Crystals that contain tin and their calculated density, mean nearest-neighbour distance and formation energy

We consider 8 crystals that contain tin. Their density, mean nearest-neighbour distance and formation energy, given in the table, are results of MACE-MPA-0+D3(BJ) calculations carried out in MACE.

```
crystal        structure  density (g/cm³)  mean nearest-neighbour distance (Å)  formation energy (eV/atom)
SnSeS               C2/m            5.347                                2.626                     -0.4814
PtSn2S6             C2/m            5.478                                2.473                     -0.5241
ZnSn3O4             Amm2            5.605                                2.114                     -1.3796
PtSnS4             P-3m1            5.914                                2.483                     -0.4964
Ba4ZrTiSn2O12     I4/mmm            6.563                                2.215                     -2.9223
In2CdSnO6          P-3m1            6.857                                2.131                     -1.5582
Sn3PbO4             Pmm2            7.035                                2.244                     -1.4513
BaHfTiSnO6         F-43m            7.175                                2.168                     -3.0030
```

The highest density in the table belongs to BaHfTiSnO6 (7.175 g/cm³), the lowest to SnSeS (5.347 g/cm³). In most cases, the crystals whose formation energy is higher are those whose density is lower. One exception is Sn3PbO4. Its formation energy of -1.4513 eV/atom exceeds the -2.9223 eV/atom of Ba4ZrTiSn2O12, while its density, at 7.035 g/cm³, is higher than that of Ba4ZrTiSn2O12, at 6.563 g/cm³. Averaged over the 3 crystals that contain sulfur, the density is 5.580 g/cm³. For the remaining crystals the mean is 6.647 g/cm³.